Using UPET with PET-OMat-S, I obtained the density, formation energy and mean nearest-neighbour distance of 6 crystals of space group Fm-3m that contain germanium, listed in the table below. Note on the mean atomic mass: it follows from the formula and does not depend on the calculations.

| crystal | mean atomic mass (u) | density (g/cm³) | formation energy (eV/atom) | mean nearest-neighbour distance (Å) |
|---|---|---|---|---|
| GaGe3 | 71.9 | 6.2 | 0.252 | 2.929 |
| Cu7Ge | 64.7 | 8.7 | 0.003 | 2.589 |
| Fe3Ge | 60.0 | 8.6 | −0.098 | 2.468 |
| Mn3Ge | 59.4 | 8.4 | −0.160 | 2.483 |
| ScTaGe2S6 | 56.4 | 4.1 | −0.362 | 2.605 |
| Ca6SiGeN2 | 36.9 | 2.7 | −0.705 | 2.606 |

The mean nearest-neighbour distance ranges from 2.468 Å for Fe3Ge to 2.929 Å for GaGe3. In general, the density is lower where the mean nearest-neighbour distance is larger, though not in every case. The tendency does not hold for GaGe3 and ScTaGe2S6. The mean nearest-neighbour distance of GaGe3 is larger (2.929 Å, against 2.605 Å for ScTaGe2S6). Its density is higher (6.2 g/cm³, against 4.1 g/cm³). The mean nearest-neighbour distance of Cu7Ge (2.589 Å) is close to that of ScTaGe2S6 (2.605 Å), whereas the density is 8.7 g/cm³ for Cu7Ge and 4.1 g/cm³ for ScTaGe2S6.